**The density of states near the Fermi level and maximum atomic spin moment of crystals that contain lanthanum**

Below are calculated values of the density of states near the Fermi level and maximum atomic spin moment for 8 crystals that contain lanthanum. The method is r2SCAN, and the program is VASP 6.6.1. The mean atomic mass is not a result of the calculations. It follows from the formula.

```
crystal     structure  DOS within 0.2 eV of the Fermi level (states/eV per atom)  mean atomic mass (u)  max. spin moment of an atom (μB)
La3V3Tl2C2      P-4m2                                                      0.376                100.23                               2.4
LaNi4Au         P-6m2                                                      0.789                 95.11                               0.4
LaFeCo           Imma                                                      0.803                 84.56                               2.7
La2AlFeSe6      Fm-3m                                                      0.332                 83.45                               3.6
La2MnAlSe6      Fm-3m                                                      0.221                 83.36                               3.8
LaNi4Cu         P-6m2                                                      0.755                 72.87                               0.3
La2ScRuO6        I4/m                                                      0.127                 51.98                               0.8
NaLaRu2O6      P4/mmm                                                      0.193                 46.00                               1.4
```

The density of states near the Fermi level is highest for LaFeCo, with 0.803 states/eV per atom. It is lowest for La2ScRuO6, with 0.127 states/eV per atom. In most cases, a higher density of states near the Fermi level goes with a higher mean atomic mass. LaFeCo and La3V3Tl2C2 go against this tendency. The density of states near the Fermi level of LaFeCo is higher, 0.803 states/eV per atom against 0.376 states/eV per atom. Yet its mean atomic mass is lower, 84.56 u against 100.23 u.